Here are 11 crystals that contain indium with their density and minimum direct gap, calculated with r2SCAN+D3(BJ) using VASP 6.6.1.

<table>
<tr><th>crystal</th><th>structure</th><th>density (g/cm³)</th><th>minimum direct gap (eV)</th></tr>
<tr><td>GaInO2</td><td>R3m</td><td>6.13</td><td>0.56</td></tr>
<tr><td>GaInSeS</td><td>P6_3mc</td><td>4.82</td><td>1.33</td></tr>
<tr><td>Ga2In2AsP3</td><td>Pm</td><td>4.79</td><td>0.71</td></tr>
<tr><td>InCuBr4</td><td>C2/m</td><td>5.16</td><td>0.77</td></tr>
<tr><td>AlIn3P4</td><td>R3m</td><td>4.28</td><td>1.58</td></tr>
<tr><td>InP</td><td>zinc blende</td><td>4.77</td><td>1.12</td></tr>
<tr><td>GaIn3Se4</td><td>Pm</td><td>5.38</td><td>0.83</td></tr>
<tr><td>In4TeSeS2</td><td>P3m1</td><td>5.16</td><td>0.61</td></tr>
<tr><td>In2Ge4O11</td><td>P-1</td><td>4.35</td><td>1.62</td></tr>
<tr><td>InBr3</td><td>P2_1/c</td><td>4.29</td><td>2.97</td></tr>
<tr><td>GaInSeS</td><td>P-6m2</td><td>4.82</td><td>1.23</td></tr>
</table>

On the whole, the density falls as the minimum direct gap rises in this table. GaInSeS (P6_3mc) doesn't follow this. Its minimum direct gap is larger than that of InP (1.33 eV against 1.12 eV), yet its density, 4.82 g/cm³, is higher than the 4.77 g/cm³ of InP. GaInO2 has the highest density in the table, at 6.13 g/cm³, and AlIn3P4 the lowest, at 4.28 g/cm³. On average, the density is 5.19 g/cm³ for the 5 crystals that contain gallium and 4.67 g/cm³ for the others.

Whether all of these crystals can be made is not something these calculations tell us. Some are known only on paper.